Formation energy, elastic constant C33 and Poisson's ratio of crystals that contain zinc

Here we look at 11 crystals that contain zinc. Their formation energy, elastic constant C33 and Poisson's ratio were calculated in MACE 0.3.16 with MACE-MPA-0+D3(BJ), and the table below shows the results.

```
crystal     structure  formation energy (eV/atom)  C33 (GPa)  Poisson's ratio
HfZnCdGeO6         R3                     -2.2096     251.31            0.295
TiZn2GeO6          R3                     -2.1447     242.78            0.363
MgZn4O5           R3m                     -1.8224     222.67            0.361
HfZn2SnO6          R3                     -2.3014     209.97            0.271
ScZnInO4          R3m                     -2.3768     201.78            0.342
ZnSnO3            R3m                     -1.6103     177.23            0.394
MgZn4Cd3O8       P3m1                     -1.5424     175.65            0.390
Mg3Zn4CdO8       P3m1                     -1.9883     172.66            0.369
Zn4SiGeO8         I-4                     -1.9622     168.66            0.360
Zn3Be2HgS6       P3m1                     -0.7682     168.58            0.336
ZnTe         wurtzite                     -0.3820      97.53            0.332
```

As for the formation energy, the two ends of the range are marked by ZnTe with -0.3820 eV/atom and by ScZnInO4 with -2.3768 eV/atom. As a rule, though not without exceptions, the crystals whose elastic constant C33 is higher are those whose formation energy is lower.

Contrary to this tendency, TiZn2GeO6 has a higher elastic constant C33 than ScZnInO4 (242.78 GPa against 201.78 GPa), while its formation energy is higher (-2.1447 eV/atom against -2.3768 eV/atom). Likewise, the formation energy of MgZn4O5, -1.8224 eV/atom, is higher than that of Mg3Zn4CdO8, -1.9883 eV/atom, even though the elastic constant C33 of MgZn4O5 is higher (222.67 GPa versus 172.66 GPa). In elastic constant C33, Zn4SiGeO8 and Zn3Be2HgS6 hardly differ (168.66 GPa against 168.58 GPa). In formation energy, however, they do: -1.9622 eV/atom for Zn4SiGeO8, -0.7682 eV/atom for Zn3Be2HgS6. Keep in mind that these calculations say nothing about whether every crystal here can be made, and some are known only on paper.